Crystals of space group Pm-3m that contain oxygen: band gap, Young's modulus, mean nearest-neighbour distance and formation energy

Calculated values of band gap, Young's modulus, mean nearest-neighbour distance and formation energy are reported here for 8 crystals of space group Pm-3m that contain oxygen. All calculations used PBEsol as implemented in VASP 6.6.1.

| crystal | band gap (eV) | Young's modulus (GPa) | mean nearest-neighbour distance (Å) | formation energy (eV/atom) |
|---|---|---|---|---|
| Sr4Se3O | 1.795 | 80.34 | 3.01 | -2.038 |
| BaCd3O4 | 0.000 | 104.79 | 2.47 | -1.312 |
| Ba3MgO4 | 0.511 | 108.81 | 2.65 | -2.334 |
| Sr4SeO3 | 2.441 | 112.35 | 2.75 | -2.311 |
| Cd3CoO4 | 0.000 | 120.16 | 2.30 | -0.817 |
| ZnCd3O4 | 0.000 | 139.20 | 2.31 | -1.082 |
| Zn3CuO4 | 0.000 | 172.80 | 2.13 | -1.161 |
| Mg3CuO4 | 0.000 | 268.83 | 2.10 | -2.269 |

- The data show a tendency for mean nearest-neighbour distance to decrease as Young's modulus increases: entries with a higher Young's modulus mostly have a smaller mean nearest-neighbour distance.
- The tendency does not hold for Sr4SeO3 compared with BaCd3O4. With Young's modulus values of 112.35 GPa and 104.79 GPa, their mean nearest-neighbour distances are 2.75 Å and 2.47 Å, so the mean nearest-neighbour distance of Sr4SeO3 is larger.
- The highest Young's modulus in the table belongs to Mg3CuO4 (268.83 GPa), the lowest to Sr4Se3O (80.34 GPa).